## Values of volume per atom, density of states near the Fermi level and density for crystals that contain silver

Below are 9 crystals that contain silver with their volume per atom, density of states near the Fermi level and density. The values come from calculations with mBEEF, run in VASP 6.6.1.

```
crystal    structure  volume per atom (Å³)  DOS within 0.2 eV of the Fermi level (states/eV per atom)  density (g/cm³)
InAgSe2         R-3m                  22.9                                                       0.19            6.901
AgAuO2          R-3m                  15.3                                                       0.42            9.140
LiAgIr2O6         R3                  10.6                                                       0.59            9.351
CuAg            Pmmn                  14.5                                                       0.28            9.820
InAg7          Fm-3m                  17.9                                                       0.19           10.088
AgPd            Pmmn                  16.0                                                       0.54           11.105
In2AgAu2       P-3m1                  20.9                                                       0.24           11.637
AgAu            Pmmn                  17.2                                                       0.24           14.732
AgPt            Pmmn                  15.8                                                       0.37           15.884
```

In general, the higher the density of states near the Fermi level, the smaller the volume per atom. An exception is AgPd. It has a higher density of states near the Fermi level than CuAg (0.54 states/eV per atom and 0.28 states/eV per atom), yet a larger volume per atom (16.0 Å³ and 14.5 Å³). Of these crystals, 3 contain indium. Their mean density of states near the Fermi level is 0.21 states/eV per atom, against 0.41 states/eV per atom for the others.